## Computed band gap and formation energy for crystals of space group Pm-3m that contain silver

For this table we took 8 crystals of space group Pm-3m that contain silver and ran PBEsol calculations in VASP to get their band gap and formation energy. Unlike the other columns, the mean atomic mass needed no calculation, since the formula fixed it.

```json
[
  {"crystal": "Li4ZnGa3Ag8", "mean atomic mass (u)": 72.8, "band gap (eV)": 0.00, "formation energy (eV/atom)": -0.231},
  {"crystal": "MgAg3C", "mean atomic mass (u)": 72.0, "band gap (eV)": 0.00, "formation energy (eV/atom)": 0.521},
  {"crystal": "Cu3AgN", "mean atomic mass (u)": 62.5, "band gap (eV)": 0.00, "formation energy (eV/atom)": 0.195},
  {"crystal": "NaAg3F4", "mean atomic mass (u)": 52.8, "band gap (eV)": 0.00, "formation energy (eV/atom)": -1.308},
  {"crystal": "Ag3IrN", "mean atomic mass (u)": 106.0, "band gap (eV)": 0.00, "formation energy (eV/atom)": 0.991},
  {"crystal": "Na3AgO", "mean atomic mass (u)": 38.6, "band gap (eV)": 0.29, "formation energy (eV/atom)": -0.630},
  {"crystal": "Cs3AgCl4", "mean atomic mass (u)": 81.1, "band gap (eV)": 1.73, "formation energy (eV/atom)": -1.435},
  {"crystal": "Rb3AgCl4", "mean atomic mass (u)": 63.3, "band gap (eV)": 1.81, "formation energy (eV/atom)": -1.474}
]
```

Of all the crystals, Ag3IrN had the highest formation energy, 0.991 eV/atom, and Rb3AgCl4 had the lowest formation energy, -1.474 eV/atom. Crystals whose formation energy was higher usually had a band gap that was smaller, with some exceptions. Take Na3AgO and NaAg3F4. Na3AgO had a higher formation energy (-0.630 eV/atom vs. -1.308 eV/atom) but a larger band gap (0.29 eV vs. 0.00 eV), which went against the trend.